The table below gives the elastic constant C13, elastic constant C12, elastic constant C11 and elastic constant C33 for 10 crystals that contain gallium. All numbers come from HSE06 calculations run in VASP 6.6.1.

```
crystal      structure  C13 (GPa)  C12 (GPa)  C11 (GPa)  C33 (GPa)
GaBiSO6           P312         98     157.54        324        238
GaBiSeO6          P312         96     137.90        297        212
GaN           wurtzite         92     130.80        367        396
Al4GaAs3P2       I-4m2         58      27.06        152        127
GaCuSe2          I-42d         53      50.68         90         93
Ga2CdSiAs4       I-42m         52      49.98        111        105
Al4GaSb2As3      I-4m2         48      24.41        126        101
GaAgSe2          I-42d         47      46.65         74         67
Ga2SiSe          I-42d         43      45.51         94        103
GaP           wurtzite         37      55.27        173        197
```

- In most cases, a higher elastic constant C33 goes with a higher elastic constant C11.
- Comparing Ga2CdSiAs4 and Al4GaSb2As3 shows an exception. The elastic constant C33 is higher for Ga2CdSiAs4 (105 GPa) than for Al4GaSb2As3 (101 GPa). The elastic constant C11, however, is lower for Ga2CdSiAs4 (111 GPa) than for Al4GaSb2As3 (126 GPa).
- GaN has an elastic constant C11 of 367 GPa. This is the highest elastic constant C11 in the table. GaAgSe2 has the lowest elastic constant C11, at 74 GPa.